**Crystals that contain oxygen: transverse speed of sound, Young's modulus and formation energy**

This screening covers 17 crystals that contain oxygen. For each crystal, the transverse speed of sound, Young's modulus and formation energy were computed at the SevenNet-l3i5+D3(BJ) level using SevenNet 0.13.0.

| crystal | transverse speed of sound (km/s) | Young's modulus (GPa) | formation energy (eV/atom) |
|---|---|---|---|
| BaSrSn2O4 (P2_1) | 1.9 | 55 | -2.09 |
| Na2SnO2 (P2_12_12_1) | 2.4 | 57 | -1.51 |
| K2AgAuO4 (P-1) | 2.0 | 65 | -0.69 |
| SrSnO2 (P2_1/c) | 2.2 | 69 | -2.12 |
| La3YO6 (Pm) | 2.0 | 73 | -3.53 |
| Zn2AlAgO4 (I-42m) | 2.2 | 76 | -1.63 |
| MgZn5O6 (R3) | 2.7 | 104 | -1.66 |
| LaLu2YO6 (Pm) | 2.4 | 126 | -3.61 |
| Al2PO5 (P-1) | 4.2 | 154 | -2.53 |
| Li4Ta3NbO12 (R3) | 3.1 | 165 | -2.69 |
| ZnO (rock salt) | 3.1 | 177 | -1.35 |
| LaSc2AlO6 (R3) | 4.0 | 205 | -3.43 |
| ZrGeO4 (I4_1/amd) | 3.9 | 212 | -2.56 |
| Sr2HfTiO6 (P4mm) | 3.7 | 215 | -3.34 |
| HfO2 (P2_1/c) | 3.1 | 243 | -3.63 |
| HfO2 (Pca2_1) | 3.2 | 279 | -3.61 |
| AlGaO3 (R32) | 4.6 | 289 | -2.50 |

- Sorting by Young's modulus roughly sorts the crystals by transverse speed of sound as well. Where the Young's modulus is higher, the transverse speed of sound is usually higher.
- Compare HfO2 (P2_1/c) with Al2PO5. The Young's modulus is 243 GPa for HfO2 (P2_1/c) and 154 GPa for Al2PO5. The transverse speed of sound, however, is 3.1 km/s for HfO2 (P2_1/c) and 4.2 km/s for Al2PO5, so that of HfO2 (P2_1/c) is lower.
- La3YO6 and Na2SnO2 likewise depart from the tendency. Of the two, La3YO6 has the higher Young's modulus (73 GPa against 57 GPa). Its transverse speed of sound (2.0 km/s) is still lower than that of Na2SnO2 (2.4 km/s).